**Outward shift of the neighbours, maximum shift of a host atom and defect formation energy for point defects in crystals that contain selenium**

The table lists 9 point defects in crystals that contain selenium with their outward shift of the neighbours, maximum shift of a host atom and defect formation energy. All values were calculated with PBE+D3(BJ) in GPAW.

```
crystal     crystal structure                                                                                             defect  mean outward shift of neighbours (Å)  max. shift of a host atom (Å)  defect formation energy (eV)
W2Mo2Se3S5                 Pm                                         Se-on-Mo antisite (next to 5 S and 1 Se), cell of 24 atoms                                 0.074                           0.13                         5.962
HfSeS                    P2/m  Se-on-Hf antisite (next to 4 S and 2 Se), −3% biaxial strain in the (100) plane, cell of 24 atoms                                -0.032                           0.04                         5.436
W2Mo2Se5S3               P3m1                                          Se-on-W antisite (next to 3 S and 3 Se), cell of 36 atoms                                 0.127                           0.20                         5.218
ZrHf3Se3S5                 Pm                                                          S vacancy (site 2 of 5), cell of 23 atoms                                 0.059                           0.07                         4.299
WMo3Se2S6                P3m1                                                          S vacancy (site 4 of 6), cell of 35 atoms                                -0.005                           0.08                         3.344
Ga4Te3Se                 P3m1       Ga-on-Te antisite (site 1 of 3), +2.25% biaxial strain in the (0001) plane, cell of 32 atoms                                 0.032                           0.07                         2.024
ZnSnSe2                   R3m                                                 Sn-on-Se antisite (next to 3 Sn), cell of 28 atoms                                -0.116                           0.12                         1.358
Ga4TeSe2S                P3m1                                                         Ga vacancy (site 3 of 4), cell of 31 atoms                                -0.223                           1.57                         1.239
TaVSe4                  P-6m2                       V-on-Ta antisite, −0.8% biaxial strain in the (0001) plane, cell of 24 atoms                                -0.055                           0.06                         0.332
```

The outward shift of the neighbours and the defect formation energy tend to rise together. Where the outward shift of the neighbours is larger, the defect formation energy is mostly higher too. The S vacancy in ZrHf3Se3S5 and the Se-on-Hf antisite in HfSeS form an exception. The outward shift of the neighbours of the S vacancy in ZrHf3Se3S5 is 0.059 Å, against -0.032 Å for the Se-on-Hf antisite in HfSeS. The defect formation energy of the S vacancy in ZrHf3Se3S5 is 4.299 eV, which is lower than the 5.436 eV of the Se-on-Hf antisite in HfSeS. The Se-on-W antisite in W2Mo2Se5S3 has the largest outward shift of the neighbours, with 0.127 Å. The Ga vacancy in Ga4TeSe2S has the smallest, with -0.223 Å.

All defects are neutral. Their energies refer to atoms exchanged with the pure elements.